**Computed values of band gaps for crystals with the antifluorite structure**

For this report, the band gaps of 10 crystals with the antifluorite structure were calculated with r2SCAN using Quantum ESPRESSO, and the results are collected in the following table. All calculations were done on structures that had previously been relaxed with PBEsol. The mean atomic mass in the table is not a result of the calculations, since it follows directly from the chemical formula.

```
crystal  mean atomic mass (u)  band gap (eV)
Rb2S                     67.7           2.36
Rb2O                     62.3           1.82
V2Ni                     53.5           0.00
Ti2Co                    51.6           0.00
Ti2Ni                    51.5           0.00
K2S                      36.8           2.76
K2O                      31.4           2.22
Na2O                     20.7           2.50
Li2S                     15.3           3.87
Li2O                     10.0           5.74
```

The mean atomic mass and the band gap appear to be inversely linked, since a higher mean atomic mass generally comes with a smaller band gap in this set. Not all crystals fit this pattern, as the case of Rb2S and Ti2Ni shows: the mean atomic mass of Rb2S is higher (67.7 u against 51.5 u), while its band gap is larger (2.36 eV against 0.00 eV).